Below are the band gaps of 18 crystals that contain gallium. They were calculated, not measured. The method was PBE+D2, and the program was Quantum ESPRESSO 7.5. Structures were not relaxed in this step. They had been relaxed beforehand with PBEsol. The column of mean atomic mass was not calculated. It is derived from each formula.

```
crystal             band gap (eV)  mean atomic mass (u)
GaIn4As5 (R3m)               0.00                 90.36
GaNi3 (Cu3Au type)           0.00                 61.45
Al2GaInSe6 (P-3m1)           0.00                 71.23
Ga4P3N (P-43m)               0.00                 48.23
ScNbGa2 (P4/mmm)             0.00                 69.33
Ga2PN (R3m)                  0.00                 46.11
GaBSbP (R3m)                 0.00                 58.32
AlGa2PN2 (I-4m2)             0.15                 37.57
AlGaSbP (R3m)                0.41                 62.36
Al2GaIn3N6 (Cm)              0.96                 46.02
Al2GaInS6 (P-3m1)            0.98                 43.09
Ga3AsP2 (Imm2)               1.37                 57.67
ScGaN2 (R-3m)                1.45                 35.67
Al4GaP5 (Imm2)               1.59                 33.25
ZnGa6SiN8 (P-42m)            1.74                 38.99
Al2GaInO6 (P-3m1)            2.74                 33.45
Ga2O3 (R-3c)                 2.77                 37.49
Al3GaO6 (R3)                 4.87                 24.67
```

In the series Al2GaInO6 2.74 eV, Al2GaInS6 0.98 eV, Al2GaInSe6 0.00 eV, one element moves down its group. The band gap falls at each step. In most pairs of crystals, the one with the larger band gap has the lower mean atomic mass. AlGaSbP and Ga2PN go against this tendency. AlGaSbP has the larger band gap, 0.41 eV against 0.00 eV. Yet its mean atomic mass is higher, 62.36 u against 46.11 u.